We calculate the density of states at the Fermi level and formation energy of 6 crystals of space group I4/mmm that contain cobalt with PBEsol, using VASP 6.6.1, and collect the results in the table below. We take the mean atomic mass directly from the formula, not from the calculations.

```
crystal   DOS at the Fermi level (states/eV per atom)  mean atomic mass (u)  formation energy (eV/atom)
ZrCo2Pt2                                        0.833                 119.8                       -0.32
FeCo4Pt3                                        1.150                 109.6                       -0.07
ZrTi2Co2                                        1.408                  61.0                        0.02
ZrCo2Si2                                        0.485                  53.1                       -0.89
CoSi2                                           0.289                  38.4                       -0.22
Co2NiSi6                                        0.233                  38.3                       -0.57
```

In most cases a higher density of states at the Fermi level comes with a higher formation energy. A case that does not fit is the comparison of ZrCo2Pt2 (density of states at the Fermi level 0.833 states/eV per atom, formation energy -0.32 eV/atom) with CoSi2 (density of states at the Fermi level 0.289 states/eV per atom, formation energy -0.22 eV/atom), where the higher density of states at the Fermi level is accompanied by a lower formation energy. The 3 crystals that contain silicon have a mean formation energy of -0.56 eV/atom, and the others have one of -0.12 eV/atom.